Using LAK as implemented in VASP 6.6.1, the ionisation energy and minimum direct gap of 14 films with (010) faces were calculated. The results are shown below. The crystal structures had been relaxed with PBEsol before these calculations.

| crystal | crystal structure | film | ionisation energy (eV) | minimum direct gap (eV) |
|---|---|---|---|---|
| SrCl2(010) | – | 13 Å, Cl at the surface | 8.0 | 5.64 |
| Zn3HgS4(010) | Cm | 5.8 Å | 6.4 | 2.70 |
| Al2GaInP4(010) | Cm | 3.9 Å | 6.1 | 2.67 |
| SnSiO4(010) | Cmmm | 6.4 Å | 7.9 | 2.36 |
| AlIn2P3(010) | Imm2 | 18.2 Å | 5.7 | 2.25 |
| Nb2O5(010) | Pmmn | 19.3 Å | 6.1 | 2.19 |
| AgPS3(010) | C2/m | 10.1 Å | 5.6 | 2.06 |
| HfO2(010) | P2_1/c | 10.3 Å | 3.9 | 2.02 |
| GeSnO4(010) | Cmmm | 9.8 Å | 7.5 | 1.59 |
| AgBi2S3Cl(010) | P2_1/m | 6.0 Å | 5.6 | 1.32 |
| AlB3PN3(010) | Cm | 7.0 Å | 5.2 | 1.31 |
| Si5Sn(010) | Imm2 | 17.8 Å, H-capped | 4.5 | 1.03 |
| AlGa2SbAs2(010) | Imm2 | 6.2 Å | 5.0 | 0.82 |
| BiSbTe2Se(010) | Cm | 8.5 Å | 4.8 | 0.77 |

In general, the minimum direct gap tends to be larger where the ionisation energy is higher, though not in every case. Not every pair follows the pattern. For GeSnO4(010) and AlIn2P3(010), the ionisation energies are 7.5 eV and 5.7 eV, so GeSnO4(010) has the higher ionisation energy, yet the minimum direct gaps are 1.59 eV and 2.25 eV, and the minimum direct gap of GeSnO4(010) is the smaller one. A similar ionisation energy does not mean a similar minimum direct gap here: SrCl2(010) and SnSiO4(010) have ionisation energies of 8.0 eV and 7.9 eV, but minimum direct gaps of 5.64 eV and 2.36 eV. Among these crystals, SrCl2(010) has the highest ionisation energy, at 8.0 eV, and HfO2(010) the lowest, at 3.9 eV.